**Table of volume per atom and formation energy: crystals of space group C2**

The volume per atom and formation energy below were calculated for 15 crystals of space group C2 with MACE-MPA-0, using MACE.

| crystal | volume per atom (Å³) | formation energy (eV/atom) |
|---|---|---|
| Ge7Sn5 | 25.746 | 0.16 |
| Ge5Sn2Pb3 | 30.716 | 0.16 |
| Zn2Ge2Sb3P | 26.744 | −0.04 |
| NiAuSn6Bi2 | 25.947 | −0.06 |
| Al3In2As5 | 25.613 | −0.38 |
| TaNbAl6 | 15.344 | −0.39 |
| SiSnS4 | 28.349 | −0.41 |
| Ge3Se2O4 | 20.618 | −1.14 |
| BPS2O2 | 15.528 | −1.20 |
| ZrHf5O2 | 17.312 | −1.44 |
| Ba3CaPd2O6 | 17.094 | −2.07 |
| Li4AlGa3O8 | 11.527 | −2.33 |
| HfSiGeSnO8 | 19.322 | −2.42 |
| ZrHf2Si2SnO12 | 20.585 | −2.89 |
| Zr6NbGeO16 | 11.465 | −3.22 |

The formation energy is mostly higher where the volume per atom is larger. ZrHf2Si2SnO12 and TaNbAl6 break the pattern. The volume per atom of ZrHf2Si2SnO12 is larger (20.585 Å³ against 15.344 Å³), but its formation energy is lower (−2.89 eV/atom against −0.39 eV/atom). With almost equal volumes per atom, 20.618 Å³ and 20.585 Å³, Ge3Se2O4 and ZrHf2Si2SnO12 still differ clearly in formation energy: −1.14 eV/atom against −2.89 eV/atom. Averaged over the 8 crystals that contain oxygen, the formation energy is −2.09 eV/atom. Over the remaining crystals it is −0.14 eV/atom.